# A table of mean nearest-neighbour distance, density, minimum direct gap and electronic permittivity for crystals of two elements

This table lists the mean nearest-neighbour distance, density, minimum direct gap and electronic permittivity of 10 crystals of two elements. All values were calculated with PBEsol in VASP 6.6.1.

```
crystal  structure  mean nearest-neighbour distance (Å)  density (g/cm³)  minimum direct gap (eV)  electronic relative permittivity
SiO2      fluorite                                 1.97             4.24                     1.89                              4.36
Li3N      P6_3/mmc                                 2.04             1.72                     2.13                              5.52
AsO2          C2/c                                 1.86             5.63                     2.14                              5.76
ZnO      rock salt                                 2.14             6.92                     2.22                              5.42
YbH2          Pnma                                 2.23             9.06                     3.74                              4.80
Si3N4         P31c                                 1.73             3.16                     4.61                              4.32
CaCl2     fluorite                                 2.87             2.53                     4.71                              3.22
CO2         P6_322                                 1.38             2.78                     5.79                              3.07
BeF2        P6_222                                 1.55             2.12                     8.20                              1.76
BeF2        rutile                                 1.71             3.46                     8.90                              2.33
```

Now compare electronic permittivity and minimum direct gap. Crystals with a higher electronic permittivity mostly have a smaller minimum direct gap. This is a tendency, not a strict rule. Not every pair follows the trend. For AsO2 the electronic permittivity is 5.76 and the minimum direct gap is 2.14 eV. For SiO2 they are 4.36 and 1.89 eV. So AsO2 has the higher electronic permittivity, but its minimum direct gap is larger. Which crystal has the highest electronic permittivity? It is AsO2, at 5.76. The lowest belongs to BeF2 (P6_222), at 1.76.